Calculated values (LDA, SIESTA) of the band gap and lattice parameter a are listed for 9 crystals with the spinel structure that contain sulfur. The mean atomic mass is not a calculated result. It follows from the formula.

```
crystal  mean atomic mass (u)  band gap (eV)    a (Å)
MgAl2S4                    30            2.4  10.1186
Co2NiS4                    44            0.0   9.1536
NiRh2S4                    56            0.0   9.5494
Al2HgS4                    55            1.6  10.2163
ZnAl2S4                    35            2.3   9.9582
MgCr2S4                    37            0.4   9.9936
Co2CuS4                    44            0.0   9.2888
CuRh2S4                    57            0.0   9.6959
Al2CdS4                    42            2.5  10.1990
```

Average band gap of the 4 crystals that contain aluminium: 2.2 eV. Of the others: 0.1 eV. Band gap and lattice parameter a mostly rise together: a larger band gap usually means a larger lattice parameter a. Counterexample: MgAl2S4 and Al2HgS4. Band gap: 2.4 eV and 1.6 eV. Lattice parameter a: 10.1186 Å and 10.2163 Å. So MgAl2S4 has the larger band gap and yet the smaller lattice parameter a.